How crystals that contain aluminium compare in density, mean nearest-neighbour distance and density of states near the Fermi level

For 10 crystals that contain aluminium, we calculated the density, mean nearest-neighbour distance and density of states near the Fermi level. The calculations used PBEsol and were carried out in VASP. Unlike the other columns, the mean atomic mass is not a calculated value. It is read off the formula.

```
crystal,density (g/cm³),mean nearest-neighbour distance (Å),DOS within 0.2 eV of the Fermi level (states/eV per atom),mean atomic mass (u)
Al3Cu2 (R-3m),4.96,2.5563,0.319,42
AlCoCu (Fmmm),6.68,2.3194,0.579,50
Al5RuW2 (P4/mmm),8.51,2.6836,0.558,75
Hf3TiAlSi3 (Pm),8.64,2.5493,0.415,87
Al2NiB6 (C2/m),4.01,1.9135,0.224,20
Al2CoNi (P2/m),5.90,2.4730,0.724,43
Al3Ni2Pt (Fmm2),8.18,2.4183,0.396,66
Al2CuIr (P3m1),9.13,2.5150,0.402,77
Li2AlRu (F-43m),4.51,2.5691,0.380,35
Al5Cu (Amm2),3.59,2.7168,0.401,33
```

The density spans a range from 3.59 g/cm³ for Al5Cu to 9.13 g/cm³ for Al2CuIr. As a rule, the density is higher where the mean atomic mass is higher.

Hf3TiAlSi3 and Al2CuIr break the pattern. The mean atomic mass of Hf3TiAlSi3, 87 u, is higher than the 77 u of Al2CuIr. Even so, its density is lower: 8.64 g/cm³ against 9.13 g/cm³. One might expect Hf3TiAlSi3 to be denser, since its atoms weigh more. It is not. Its atoms occupy 16.7 Å³ each, compared with 14.1 Å³ in Al2CuIr. That larger volume is the whole explanation.